### Single layers and their band gap, ionisation energy and electron affinity

Each row of the table is one of 8 single layers. The columns give the band gap, ionisation energy and electron affinity. These are results of PBE calculations in VASP.

| crystal | band gap (eV) | ionisation energy (eV) | electron affinity (eV) |
|---|---|---|---|
| HfSnS4 | 0.350 | 6.6 | 6.245 |
| HfMoSnS6 | 0.291 | 5.8 | 5.529 |
| MnPO3 | 1.407 | 6.7 | 5.320 |
| Bi4Se3O3 | 0.712 | 5.8 | 5.064 |
| Ga3In3Te2Se4 | 1.360 | 5.7 | 4.299 |
| Ge2SnSb6Te12 | 0.664 | 4.9 | 4.226 |
| H3BrO | 5.229 | 7.5 | 2.258 |
| SrBi2O4 | 2.784 | 4.7 | 1.946 |

The electron affinity and the band gap tend to move in opposite directions. There may be exceptions. The tendency does not hold for MnPO3 and Ge2SnSb6Te12. The electron affinity of MnPO3 is 5.320 eV, that of Ge2SnSb6Te12 is 4.226 eV. The band gap of MnPO3 is 1.407 eV, that of Ge2SnSb6Te12 is 0.664 eV, so it is larger for MnPO3. H3BrO has the largest band gap, with 5.229 eV. HfMoSnS6 has the smallest, with 0.291 eV.